**Calculated maximum shift of a host atom and outward shift of the neighbours for point defects in crystals that contain chromium**

The table lists the maximum shift of a host atom and outward shift of the neighbours of 15 point defects in crystals that contain chromium, all calculated with PET-OMat-S in UPET 0.3.1.

| crystal | crystal structure | defect | max. shift of a host atom (Å) | mean outward shift of neighbours (Å) |
|---|---|---|---|---|
| NaCrN2 | I-42d | Na vacancy, cell of 31 atoms | 0.30 | 0.051 |
| CrAg2O2 | P-3m1 | Ag-on-Cr antisite, cell of 35 atoms | 0.16 | 0.155 |
| CrCuS2 | R3m | S-on-Cu antisite, +3% biaxial strain in the (0001) plane, cell of 28 atoms | 0.47 | 0.101 |
| Cr2FeO4 | spinel | Fe-on-Cr antisite, cell of 28 atoms | 0.01 | 0.007 |
| Cr4Se3S3 | R3 | Cr vacancy (site 3 of 4), cell of 29 atoms | 0.26 | 0.066 |
| CrBO3 | R-3c | Cr-on-B antisite, cell of 40 atoms | 0.26 | 0.240 |
| SrCrO3 | cubic perovskite | O vacancy, cell of 39 atoms | 0.40 | 0.148 |
| CrAlMo | I4mm | Cr vacancy, cell of 26 atoms | 0.07 | -0.013 |
| ThCr4Al8 | I4/mmm | Th-on-Al antisite (12-fold site), cell of 26 atoms | 0.25 | 0.092 |
| ZrTiCrN3 | P3m1 | Ti-on-Cr antisite, cell of 24 atoms | 0.04 | 0.029 |
| CrW2MoN4 | P-3m1 | W vacancy, cell of 31 atoms | 0.23 | 0.025 |
| CrGaO3 | R3c | Ga-on-Cr antisite, cell of 40 atoms | 0.04 | -0.009 |
| Cr2MoSi6 | C222 | Mo vacancy, cell of 35 atoms | 0.13 | -0.094 |
| CrSi2 | P6_222 | Si-on-Cr antisite, cell of 27 atoms | 0.07 | 0.031 |
| Cr4AlCuS8 | F-43m | Cr vacancy, cell of 27 atoms | 0.17 | 0.059 |

Among these crystals, the Mo vacancy in Cr2MoSi6 has the smallest outward shift of the neighbours, -0.094 Å, and the Cr-on-B antisite in CrBO3 the largest, 0.240 Å. Crystals with a larger maximum shift of a host atom tend to have a larger outward shift of the neighbours as well.

One exception is the Na vacancy in NaCrN2, which has a larger maximum shift of a host atom than the Ag-on-Cr antisite in CrAg2O2 (0.30 Å against 0.16 Å) but a smaller outward shift of the neighbours (0.051 Å against 0.155 Å). The 3 crystals that contain molybdenum have a mean outward shift of the neighbours of -0.027 Å, against 0.081 Å for the others.